Density of states near the Fermi level and net spin moment per atom of films with (001) faces that contain cobalt

The table we put together listed the density of states near the Fermi level and net spin moment per atom of 8 films with (001) faces that contain cobalt, all calculated with LDA in FLEUR MaX-R8.1. The geometries came from an earlier relaxation with PBEsol.

| crystal | crystal structure | film | DOS within 0.2 eV of the Fermi level (states/eV per atom) | net moment per atom (μB) |
|---|---|---|---|---|
| FeCo2(001) | I4/mmm | 10.6 Å | 1.57 | 1.85 |
| Fe3Co2(001) | I4/mmm | 7.0 Å | 1.44 | 2.39 |
| Fe3CoNi(001) | – | 13 Å, Co at the surface | 1.33 | 1.82 |
| Co2Ni3(001) | Immm | 18.4 Å | 1.28 | 1.02 |
| Co(001) | fcc | 19.3 Å | 1.24 | 1.58 |
| Co5Ni(001) | P2/m | 18.0 Å | 1.17 | 1.43 |
| Fe2CoO3(001) | – | 13 Å, Fe at the surface | 0.85 | 1.80 |
| FeCoSnO3(001) | – | 13 Å, Sn at the surface | 0.64 | 1.13 |

For net spin moment per atom, the range ran from 1.02 μB for Co2Ni3(001) up to 2.39 μB for Fe3Co2(001). As a tendency rather than a strict rule, the crystals with the larger net spin moments per atom also had the higher densities of states near the Fermi level. An exception we marked was Fe2CoO3(001). Its net spin moment per atom of 1.80 μB was larger than the 1.02 μB of Co2Ni3(001), but its density of states near the Fermi level of 0.85 states/eV per atom came out lower than the 1.28 states/eV per atom of Co2Ni3(001). When we split the table, the 5 crystals that contain iron averaged a net spin moment per atom of 1.80 μB and the rest one of 1.34 μB.